## Maximum gap near the Fermi level, change in volume per atom and substitution energy of point defects in crystals that contain oxygen

Given below are maximum gap near the Fermi level, change in volume per atom and substitution energy of 16 point defects in crystals that contain oxygen, as calculated with PBEsol using VASP.

```
crystal      crystal structure                      defect  max. gap near the Fermi level (eV)  change in volume (%)  substitution energy (eV)
Ba2Bi2Se3O2               C2/m   S-doped, cell of 27 atoms                                 1.3                  -0.7                      0.01
In2O3                     R-3c  Be-doped, cell of 30 atoms                                 1.1                  -1.9                      1.42
Ni2SiO4                 spinel  Ga-doped, cell of 28 atoms                                 0.4                   1.5                      2.84
SiO2                        P1   N-doped, cell of 24 atoms                                 3.9                   0.3                      5.26
Mg2Zn3O5                    Cm  Al-doped, cell of 30 atoms                                 1.6                   0.1                     -2.68
Mg2TiO4                   Imma   P-doped, cell of 28 atoms                                 0.9                   5.0                      7.62
LiTaO3                     R3c  Ti-doped, cell of 40 atoms                                 3.5                  -0.5                      2.42
Mg3ZnO4                   C2/m  Cu-doped, cell of 32 atoms                                 2.1                  -0.3                      2.22
ZrO2                  I4_1/amd   Y-doped, cell of 30 atoms                                 4.0                   2.0                      2.82
LaAlO3                    R-3c  Pd-doped, cell of 40 atoms                                 1.8                   2.6                      8.40
Na3SbO4                  P-43n  Sn-doped, cell of 32 atoms                                 2.2                   0.3                      2.20
Zr2HfTiO8                P-42m   Y-doped, cell of 24 atoms                                 3.4                   2.9                      1.99
MgMnO2                    C2/m  Fe-doped, cell of 32 atoms                                 0.4                  -0.6                      0.91
Li2TaNbO6                   R3  Zn-doped, cell of 40 atoms                                 3.1                   1.0                      2.94
Be3CdO4                     Pm  Ag-doped, cell of 32 atoms                                 1.4                  -0.3                      2.08
Ba2TiSnO6                 Amm2  Bi-doped, cell of 40 atoms                                 1.0                   3.1                      7.22
```

A larger change in volume per atom mostly goes with a higher substitution energy here. The trend is not followed by Y-doped Zr2HfTiO8 and N-doped SiO2. The change in volume per atom of Y-doped Zr2HfTiO8 is larger (2.9 %, against 0.3 % for N-doped SiO2), while the substitution energy of Y-doped Zr2HfTiO8, at 1.99 eV, is lower than the 5.26 eV of N-doped SiO2. The mean substitution energy is 5.61 eV for the 3 crystals that contain titanium and 2.37 eV for all others.

The defects are neutral. Their energies are for atoms exchanged with the pure elements.